# A table of volume per atom and formation energy for crystals of space group P4/nmm

Take 11 crystals of space group P4/nmm. Their volume per atom and formation energy were worked out with PBEsol in GPAW, and that is what the table shows.

| crystal | volume per atom (Å³) | formation energy (eV/atom) |
|---|---|---|
| RbKS | 32.412 | -1.04 |
| BaMgAsCl | 28.748 | -1.30 |
| In2BiF | 24.811 | -0.77 |
| In2SbF | 23.805 | -0.77 |
| In2AsF | 21.717 | -0.79 |
| ZrSiTe | 20.610 | -0.89 |
| PbClF | 19.754 | -1.81 |
| CuAuSb | 18.462 | 0.03 |
| TaSiSb | 17.882 | -0.39 |
| TaMo | 16.389 | -0.13 |
| MnAlGe | 14.468 | -0.23 |

If you run down the column, RbKS has the largest volume per atom at 32.412 Å³, and MnAlGe has the smallest at 14.468 Å³. On the whole, the higher the formation energy, the smaller the volume per atom, as a rule rather than without fail. An exception is In2BiF: its formation energy is higher than that of PbClF (-0.77 eV/atom against -1.81 eV/atom), yet its volume per atom is larger (24.811 Å³ against 19.754 Å³).